For 13 crystals that contain hafnium, we calculated the net spin moments per atom with SCAN, using VASP. The results are collected in the table. The crystal structures were relaxed beforehand with PBE, a different method from the one used for these calculations. The column with the mean atomic mass was not calculated in the simulations but taken from the formula of each crystal.

| crystal | structure | net moment per atom (μB) | mean atomic mass (u) |
|---|---|---|---|
| ZrHfMo2O8 | C222 | 0.3 | 49.1 |
| HfV2MoS8 | Cmmm | 0.3 | 52.7 |
| HfTiTaO6 | Imm2 | 0.1 | 55.9 |
| HfVS4 | Pc | 0.2 | 59.6 |
| Hf2TiCrN4 | P2/m | 0.0 | 64.1 |
| HfVNiSi2 | I-4m2 | 0.5 | 68.9 |
| HfCoNiSi2 | I-4m2 | 0.3 | 70.5 |
| HfV2MoSe8 | Cmmm | 0.3 | 84.0 |
| HfMn6Ge2Sn4 | P6/mmm | 1.1 | 86.8 |
| Hf3NbFe8 | P3m1 | 1.2 | 89.6 |
| HfFe2 | P6_3/mmc | 1.2 | 96.7 |
| Hf3TaFe8 | P3m1 | 1.2 | 96.9 |
| Hf3Fe8W | P3m1 | 1.3 | 97.2 |

With 1.3 μB, the net spin moment per atom of Hf3Fe8W is the largest in this table. The net spin moment per atom of Hf2TiCrN4, 0.0 μB, is the smallest. On the whole, the net spin moment per atom rises with the mean atomic mass: where the mean atomic mass is higher, the net spin moment per atom is mostly larger too.

Hf2TiCrN4 and ZrHfMo2O8 go against this tendency. The mean atomic mass is 64.1 u for Hf2TiCrN4 and 49.1 u for ZrHfMo2O8, so it is higher for Hf2TiCrN4, but the net spin moment per atom of Hf2TiCrN4 is smaller: 0.0 μB compared with 0.3 μB. The 4 crystals that contain iron have a mean net spin moment per atom of 1.2 μB, the others one of 0.3 μB.